Calculated work function and density of states near the Fermi level of films that contain niobium

We calculated the work function and density of states near the Fermi level of 11 films that contain niobium with PBEsol, using VASP. The results are given in the table.

| crystal | crystal structure | film | work function (eV) | DOS within 0.2 eV of the Fermi level (states/eV per atom) |
|---|---|---|---|---|
| NbCd3(111) | Cu3Au type | 9.8 Å | 4.2 | 0.945 |
| NbWC2(110) | P4/mmm | 8.8 Å | 4.0 | 0.529 |
| Nb2Cr2CN(110) | P4mm | 4.3 Å | 4.0 | 0.608 |
| ZrNbCN(11-20) | R3m | 4.8 Å | 3.6 | 0.414 |
| HfNb2CN2(010) | Imm2 | 8.8 Å | 2.9 | 0.383 |
| Zr2Nb3Rh5(101) | – | 11 Å, Zr at the surface | 4.1 | 0.856 |
| NbPt2(010) | Immm | 7.9 Å | 4.7 | 0.720 |
| Nb4GaSe8(001) | F-43m | 5.2 Å | 4.9 | 0.720 |
| TiNbSi4(100) | Amm2 | 3.5 Å | 4.7 | 0.992 |
| NbC(001) | – | 9 Å, Nb at the surface | 3.6 | 0.404 |
| NbAl2(001) | – | 12 Å, Nb at the surface | 5.1 | 0.877 |

Where the density of states near the Fermi level is higher, the work function is usually larger too. For NbCd3(111) and Nb4GaSe8(001) the order is not as expected. NbCd3(111) has a higher density of states near the Fermi level (0.945 states/eV per atom against 0.720 states/eV per atom) and a smaller work function (4.2 eV against 4.9 eV). TiNbSi4(100) and NbAl2(001) are also an exception. TiNbSi4(100) has the higher density of states near the Fermi level (0.992 states/eV per atom against 0.877 states/eV per atom), yet its work function is smaller (4.7 eV against 5.1 eV). Averaged over the 5 crystals that contain carbon, the density of states near the Fermi level is 0.468 states/eV per atom. The other crystals average 0.852 states/eV per atom. TiNbSi4(100) has the highest density of states near the Fermi level, at 0.992 states/eV per atom, and HfNb2CN2(010) the lowest, at 0.383 states/eV per atom.